### Calculated maximum shift of a host atom, outward shift of the neighbours and gap between filled and empty levels for point defects in crystals that contain selenium

For 6 point defects in crystals that contain selenium, we calculated the maximum shift of a host atom, outward shift of the neighbours and gap between filled and empty levels with PBEsol in Quantum ESPRESSO, and the results are listed in the table.

| crystal | crystal structure | defect | max. shift of a host atom (Å) | mean outward shift of neighbours (Å) | gap between filled and empty levels (eV) |
|---|---|---|---|---|---|
| Cd2SeS | P4/mmm | Se-on-S antisite, cell of 32 atoms | 0.06 | 0.057 | 0.00 |
| ZnHgSe2 | P3m1 | Zn vacancy (site 3 of 3), cell of 35 atoms | 0.16 | −0.055 | 0.00 |
| Rb4TiSe4 | P-43m | Rb vacancy, cell of 35 atoms | 0.34 | −0.006 | 0.00 |
| Pb2TeSe | R-3m | Se vacancy, cell of 27 atoms | 0.08 | −0.064 | 0.27 |
| Pb2SeS | R-3m | Se vacancy, cell of 27 atoms | 0.09 | −0.088 | 0.39 |
| Cd2TeSe | R3m | Te vacancy, cell of 27 atoms | 0.79 | −0.400 | 0.85 |

Here outward shift of the neighbours and gap between filled and empty levels tend to go in opposite directions: where the outward shift of the neighbours is larger, the gap between filled and empty levels is mostly smaller.